The minimum direct gap, density and mean nearest-neighbour distance of 8 crystals that contain phosphorus were determined by rev-vdW-DF2 calculations in CP2K 2026.2 and are presented below.

| crystal | structure | minimum direct gap (eV) | density (g/cm³) | mean nearest-neighbour distance (Å) |
|---|---|---|---|---|
| MgSiP2 | I-42d | 1.41 | 2.26 | 2.3329 |
| LiZnP | half-Heusler | 1.39 | 3.62 | 2.4871 |
| SiSnP2 | R3m | 1.24 | 3.31 | 2.3502 |
| SiGeP2 | R3m | 1.56 | 2.88 | 2.3022 |
| SiPbP2 | R3m | 0.61 | 4.59 | 2.3689 |
| Na4HgP2 | R-3m | 0.99 | 3.20 | 2.7294 |
| AlInP2 | R3m | 1.34 | 3.61 | 2.4247 |
| AlB2PN2 | I-4m2 | 1.45 | 3.15 | 1.7801 |

Among the crystals considered, SiGeP2 has the largest minimum direct gap (1.56 eV), while SiPbP2 has the smallest (0.61 eV). A larger minimum direct gap is, for the most part, accompanied by a lower density. One departure from the trend concerns LiZnP and Na4HgP2: the minimum direct gap of LiZnP is larger (1.39 eV versus 0.99 eV), yet its density (3.62 g/cm³) is higher than that of Na4HgP2 (3.20 g/cm³). Descending one group of the periodic table, as in SiGeP2 1.56 eV, SiSnP2 1.24 eV, SiPbP2 0.61 eV, the minimum direct gap falls monotonically. Although MgSiP2 and LiZnP have nearly the same minimum direct gap (1.41 eV and 1.39 eV), their density differs clearly, at 2.26 g/cm³ and 3.62 g/cm³.